**Mean nearest-neighbour distance and surface energy, films with (001) faces that contain iron**

The table lists mean nearest-neighbour distance and surface energy for 11 films with (001) faces that contain iron. All values are calculated with PET-OMat-S in UPET.

```
crystal	crystal structure	film	mean nearest-neighbour distance (Å)	surface energy (J/m²)
Fe2Ni(001)	I4/mmm	22.2 Å	2.48	2.5
Fe4Ni(001)	I4/mmm	14.2 Å	2.45	2.6
MnFe2CoNi2(001)	P2/m	18.3 Å	2.45	1.9
Fe(001)	fcc	7.0 Å	2.44	2.5
Ga3Fe(001)	P4_2/mnm	13.1 Å	2.41	1.5
FeSe2(001)	Pa-3	11.4 Å	2.34	0.8
FeP4(001)	C2/c	13.7 Å	2.19	0.8
Fe2TeO6(001)	P4_2/mnm	13.4 Å	1.96	1.3
FeB(001)	Pnma	9.9 Å	1.93	2.8
Fe2N(001)	Pbcn	7.1 Å	1.86	1.7
FeB4(001)	Pnnm	7.5 Å	1.74	2.5
```

Here, knowing mean nearest-neighbour distance says little about surface energy.